Computed elastic constant C44, shear modulus and density for crystals that contain platinum

We calculate the elastic constant C44, shear modulus and density of 11 crystals that contain platinum with PET-OMAD-S, using UPET, and collect the values in the table below.

| crystal | C44 (GPa) | shear modulus (GPa) | density (g/cm³) |
|---|---|---|---|
| Pt3Sn (Cu3Au type) | 71.64 | 61.1 | 18.217 |
| AlPtW6 (Pm-3) | 99.38 | 132.0 | 17.920 |
| Ta6GaPt (Pm-3) | 62.49 | 84.6 | 16.646 |
| InPt2 (cubic Laves) | 60.42 | 35.2 | 15.879 |
| Nb3Pt4 (I4/mmm) | 103.22 | 59.4 | 15.450 |
| PtSe (rock salt) | 8.44 | 29.1 | 12.861 |
| YPtBi (half-Heusler) | 47.09 | 45.0 | 11.151 |
| PtAs2 (Pa-3) | 65.01 | 77.0 | 10.656 |
| Li2AlPt (F-43m) | 59.78 | 37.8 | 7.287 |
| ZnAl4Pt (I422) | 22.61 | 31.9 | 6.430 |
| LiMg2Pt (P6_3/mmc) | 23.59 | 24.9 | 5.966 |

Crystals with a higher density mostly have a higher shear modulus as well. Counter to this tendency, the shear modulus of InPt2 (35.2 GPa) is lower than that of PtAs2 (77.0 GPa), even though the density of InPt2 is higher (15.879 g/cm³ vs 10.656 g/cm³). LiMg2Pt marks the lower end of the density values with 5.966 g/cm³, and Pt3Sn the upper end with 18.217 g/cm³.